# Data for films with (101) faces: calculated surface energy and mean nearest-neighbour distance

We calculated the surface energy and mean nearest-neighbour distance of 12 films with (101) faces with PBEsol. The calculations were run in the unnamed plane-wave code, and the results are collected in the table below.

| crystal | crystal structure | film | surface energy (J/m²) | mean nearest-neighbour distance (Å) |
|---|---|---|---|---|
| TaMoN(101) | P4/nmm | 11.4 Å | 3.53 | 2.13 |
| Ni4Mo(101) | I4/m | 6.0 Å | 3.17 | 2.40 |
| Ta2Si(101) | I4/mcm | 9.7 Å | 2.88 | 2.57 |
| Al5CoRu4(101) | P4/mmm | 11.6 Å | 2.86 | 2.49 |
| Ti2N(101) | rutile | 7.7 Å | 2.82 | 2.01 |
| Nb8Ru(101) | I4/mmm | 9.2 Å | 2.79 | 2.64 |
| Ti2MoGe2(101) | P4/mbm | 12.3 Å | 2.30 | 2.52 |
| TiAu4(101) | I4/m | 13.5 Å | 1.73 | 2.74 |
| ZrO2(101) | P4_2/nmc | 5.9 Å | 1.12 | 2.09 |
| ZnGa2S4(101) | I-42m | 9.3 Å | 0.62 | 2.22 |
| ThBiSe(101) | P4/nmm | 11.6 Å | 0.56 | 3.01 |
| CaMoO4(101) | I4_1/a | 4.7 Å | 0.46 | 1.84 |

The largest mean nearest-neighbour distance in the table belongs to ThBiSe(101) (3.01 Å). The smallest mean nearest-neighbour distance belongs to CaMoO4(101) (1.84 Å). No clear connection between the surface energy and the mean nearest-neighbour distance can be seen in these data. Although the surface energy of Ti2N(101) (2.82 J/m²) is close to that of Nb8Ru(101) (2.79 J/m²), their mean nearest-neighbour distances are well apart, at 2.01 Å and 2.64 Å.